**Summary of band gap and effective hole mass for crystals that contain vanadium**

The table below lists the band gap and effective hole mass of 8 crystals that contain vanadium, calculated at the PBEsol level with GPAW 26.7.0. All structures were first relaxed at the r2SCAN level. With PBEsol, calculated band gaps tend to fall below measured values.

| crystal | band gap (eV) | hole mass (mₑ) |
|---|---|---|
| V4WMoO16 (C2) | 0.6 | 1.859 |
| MgTaVO6 (Cm) | 2.3 | 2.048 |
| BiVO4 (I4_1/amd) | 2.5 | 0.792 |
| VCu3Se3S (R3m) | 0.8 | 0.578 |
| V2MoO8 (Cmm2) | 0.6 | 1.921 |
| V2WO8 (Cmm2) | 0.7 | 1.832 |
| Ta3VO10 (Pm) | 1.3 | 3.058 |
| VCu3SeS3 (R3m) | 0.9 | 0.667 |

Ta3VO10 shows the largest effective hole mass in the table, at 3.058 mₑ, whilst VCu3Se3S shows the smallest, at 0.578 mₑ. The band gap and the effective hole mass do not appear to be related in any consistent way here.